## Crystals that contain bromine: band gaps

For 6 crystals that contain bromine, the table reports the band gaps. These are calculated values: VASP 6.6.1 was used with HSE03 throughout. Structural relaxation was done beforehand with r2SCAN+D3(BJ), and the values here were calculated on those structures. The mean atomic mass in the table is not a result of the calculations. It follows directly from the chemical formula.

```
crystal	band gap (eV)	mean atomic mass (u)
Au5HBr4 (I4/mmm)	0.5	130.5
K2CdH2Br2 (P4/mmm)	1.2	50.3
K2ZnH2Br2 (P4/mmm)	1.7	43.6
BiBrO (P4/nmm)	2.8	101.6
K2SrH2Br2 (P4/mmm)	3.8	46.8
K2CaH2Br2 (P4/mmm)	4.5	40.0
```

K2CaH2Br2 has the largest band gap in this set, 4.5 eV, while Au5HBr4 has the smallest, 0.5 eV. In most cases, a crystal whose mean atomic mass is higher has a band gap that is smaller, although there are exceptions. BiBrO and K2CdH2Br2 go against this tendency. The mean atomic mass of BiBrO (101.6 u) is higher than that of K2CdH2Br2 (50.3 u), yet its band gap (2.8 eV) is larger than the band gap of K2CdH2Br2 (1.2 eV).